For 6 point defects in crystals that contain hafnium, the table gives the outward shift of the neighbours, gap between filled and empty levels and maximum shift of a host atom as obtained from PBEsol calculations carried out with Quantum ESPRESSO 7.5.

| crystal | crystal structure | defect | mean outward shift of neighbours (Å) | gap between filled and empty levels (eV) | max. shift of a host atom (Å) |
|---|---|---|---|---|---|
| Zr3HfO8 | Amm2 | Hf-on-Zr antisite (site 1 of 2), cell of 24 atoms | −0.01 | 4.2 | 0.010 |
| Sr2ZrHfO6 | Pmna | Zr-on-Hf antisite, cell of 40 atoms | 0.01 | 3.7 | 0.015 |
| HfTi2GeO8 | C222 | O vacancy (next to 1 Hf and 2 Ti), cell of 35 atoms | 0.07 | 0.1 | 0.105 |
| HfSO | P2_13 | Hf vacancy, cell of 23 atoms | 0.13 | 0.0 | 0.153 |
| Hf2SiGeO8 | I-4 | Ge-on-Hf antisite (site 2 of 2), cell of 24 atoms | −0.03 | 2.2 | 0.222 |
| HfTiO4 | C2/m | Hf vacancy, cell of 35 atoms | 0.17 | 0.1 | 0.516 |

The gap between filled and empty levels ranges from 0.0 eV for the Hf vacancy in HfSO to 4.2 eV for the Hf-on-Zr antisite in Zr3HfO8. On the whole, the gap between filled and empty levels is smaller where the outward shift of the neighbours is larger. An exception is found in the Hf-on-Zr antisite in Zr3HfO8 and the Ge-on-Hf antisite in Hf2SiGeO8, where the crystal with the larger outward shift of the neighbours, the Hf-on-Zr antisite in Zr3HfO8 (−0.01 Å against −0.03 Å), has the larger gap between filled and empty levels, 4.2 eV against 2.2 eV.